### Point defects in crystals that contain fluorine and their change in volume per atom, distance to the site's neighbours and maximum gap near the Fermi level

We used GPAW 26.7.0 with PBE to calculate the change in volume per atom, distance to the site's neighbours and maximum gap near the Fermi level of 14 point defects in crystals that contain fluorine. The table shows the values.

```json
[
  {"crystal": "BaF2", "crystal structure": "fluorite", "defect": "25% Cs", "change in volume (%)": 6.3, "mean distance to neighbours (Å)": 2.919, "max. gap near the Fermi level (eV)": 6.400},
  {"crystal": "GaF3", "crystal structure": "R-3c", "defect": "Si-doped, cell of 32 atoms", "change in volume (%)": 2.1, "mean distance to neighbours (Å)": 1.737, "max. gap near the Fermi level (eV)": 4.086},
  {"crystal": "H4NF", "crystal structure": "P6_3mc", "defect": "O-doped, cell of 36 atoms", "change in volume (%)": 1.9, "mean distance to neighbours (Å)": 1.170, "max. gap near the Fermi level (eV)": 5.798},
  {"crystal": "RbCdF3", "crystal structure": "cubic perovskite", "defect": "Ba-doped, cell of 40 atoms", "change in volume (%)": 1.5, "mean distance to neighbours (Å)": 2.976, "max. gap near the Fermi level (eV)": 3.060},
  {"crystal": "BaCdSbF", "crystal structure": "P4/nmm", "defect": "25% Te", "change in volume (%)": 1.4, "mean distance to neighbours (Å)": 3.041, "max. gap near the Fermi level (eV)": 0.352},
  {"crystal": "NaBiCl2F2", "crystal structure": "P4mm", "defect": "Br-doped, cell of 24 atoms", "change in volume (%)": 1.4, "mean distance to neighbours (Å)": 3.192, "max. gap near the Fermi level (eV)": 2.615},
  {"crystal": "SrCaF4", "crystal structure": "P4/mmm", "defect": "Lu-doped, cell of 24 atoms", "change in volume (%)": 1.3, "mean distance to neighbours (Å)": 2.295, "max. gap near the Fermi level (eV)": 6.171},
  {"crystal": "PbClF", "crystal structure": "P6_3/mmc", "defect": "12.5% O", "change in volume (%)": 1.0, "mean distance to neighbours (Å)": 2.444, "max. gap near the Fermi level (eV)": 2.743},
  {"crystal": "BePdF6", "crystal structure": "R-3", "defect": "Pt-doped, cell of 32 atoms", "change in volume (%)": 0.3, "mean distance to neighbours (Å)": 1.959, "max. gap near the Fermi level (eV)": 1.143},
  {"crystal": "RbF", "crystal structure": "rock salt", "defect": "K-doped, cell of 32 atoms", "change in volume (%)": -0.9, "mean distance to neighbours (Å)": 2.792, "max. gap near the Fermi level (eV)": 5.519},
  {"crystal": "CaF2", "crystal structure": "I4/mmm", "defect": "Sc-doped, +1% biaxial strain in the (001) plane, cell of 24 atoms", "change in volume (%)": -1.1, "mean distance to neighbours (Å)": 2.346, "max. gap near the Fermi level (eV)": 6.722},
  {"crystal": "CsHF2", "crystal structure": "I4/mcm", "defect": "Rb-doped, cell of 32 atoms", "change in volume (%)": -1.9, "mean distance to neighbours (Å)": 3.040, "max. gap near the Fermi level (eV)": 6.531},
  {"crystal": "BaSrF4", "crystal structure": "R-3m", "defect": "Ca-doped, cell of 24 atoms", "change in volume (%)": -2.0, "mean distance to neighbours (Å)": 2.500, "max. gap near the Fermi level (eV)": 6.386},
  {"crystal": "YAgF4", "crystal structure": "R-3m", "defect": "Ca-doped, cell of 24 atoms", "change in volume (%)": -3.6, "mean distance to neighbours (Å)": 2.385, "max. gap near the Fermi level (eV)": 2.665}
]
```

The largest maximum gap near the Fermi level in the table is that of Sc-doped CaF2, 6.722 eV. The smallest is that of BaCdSbF with 25% Te, 0.352 eV. The distance to the site's neighbours and the maximum gap near the Fermi level show no clear relation in this table. The distance to the site's neighbours of BaCdSbF with 25% Te (3.041 Å) is close to that of Rb-doped CsHF2 (3.040 Å). The maximum gap near the Fermi level, however, is 0.352 eV for BaCdSbF with 25% Te and 6.531 eV for Rb-doped CsHF2.